Minimum optical phonon frequency, Young's modulus and bulk modulus, calculated for crystals of space group Imm2

The table gives minimum optical phonon frequency, Young's modulus and bulk modulus for 12 crystals of space group Imm2, calculated with MACE-MPA-0 in MACE.

```
crystal       min. optical phonon at Γ (cm⁻¹)  Young's modulus (GPa)  bulk modulus (GPa)
Fe3CoB4                                   184                 410.54              253.34
CoIrRu                                    134                 439.28              293.47
HfTi3Si8                                  134                 253.88              151.44
YTiFe2Co2                                 115                 105.65              124.23
HfTiNb2Si8                                103                 239.53              167.37
FeNiRuSi6                                  95                 120.46              154.62
Mg2Cd2SiGeO8                               81                 176.77              156.56
Al2CoPt                                    76                 152.57              191.90
HfTiNbN3                                   71                 243.60              263.48
Zn2CoTe3                                   52                  51.21               43.25
Zn2CrTe3                                   49                  39.74               40.18
MgCd3HgTe5                                 25                  33.14               33.50
```

Where the Young's modulus is higher, the bulk modulus is mostly higher too. An exception is HfTi3Si8. Its Young's modulus, 253.88 GPa, is higher than that of Al2CoPt, 152.57 GPa, but its bulk modulus, 151.44 GPa, is lower than the 191.90 GPa of Al2CoPt.

Of all entries, CoIrRu has the highest Young's modulus (439.28 GPa) and MgCd3HgTe5 the lowest (33.14 GPa). Averaged over the 3 crystals that contain tellurium, the Young's modulus is 41.36 GPa, against 238.03 GPa for the rest.